### Table of band gap and effective hole mass for crystals that contain lead

Using VASP with r2SCAN, band gap and effective hole mass were computed for 11 crystals that contain lead, and these values make up the table below. The mean atomic mass is not a calculated result: it follows directly from the formula.

| crystal | structure | band gap (eV) | hole mass (mₑ) | mean atomic mass (u) |
|---|---|---|---|---|
| Pb2SbCl | P3m1 | 0.61 | 1.0 | 142.9 |
| CdPb3Te2SeS | P1 | 0.84 | 0.3 | 137.5 |
| MgPb2TeSe2 | I4/mmm | 0.74 | 0.3 | 120.7 |
| MgPb2Se2S | P3m1 | 0.65 | 0.2 | 104.8 |
| ZnPbS2 | P3m1 | 1.09 | 0.6 | 84.2 |
| BaSnPbO4 | Cmc2_1 | 3.32 | 1.4 | 75.3 |
| HfTiPb2O6 | I4mm | 2.64 | 0.5 | 73.7 |
| Nb2Pb3O8 | C2 | 3.47 | 1.2 | 72.0 |
| HfTi2Pb3O9 | P4/mmm | 1.96 | 0.5 | 69.3 |
| ZrTi2Pb3O9 | P4/mmm | 1.97 | 0.5 | 63.5 |
| Nb2PbO6 | P-31m | 2.47 | 0.7 | 54.3 |

Reading down the column, Nb2Pb3O8 has the largest band gap, 3.47 eV, and Pb2SbCl the smallest, 0.61 eV. If the rows are compared pairwise, the one with the larger band gap usually has the lower mean atomic mass.

BaSnPbO4 runs against this trend. Its band gap is larger than that of HfTi2Pb3O9 (3.32 eV against 1.96 eV), yet its mean atomic mass is higher (75.3 u against 69.3 u). Likewise, compare Nb2Pb3O8 with Nb2PbO6. The band gap of Nb2Pb3O8 is larger (3.47 eV versus 2.47 eV), and still its mean atomic mass of 72.0 u is higher than that of Nb2PbO6, which is 54.3 u. Averaged over the 6 crystals that contain oxygen, the band gap comes to 2.64 eV, compared with 0.79 eV for the rest.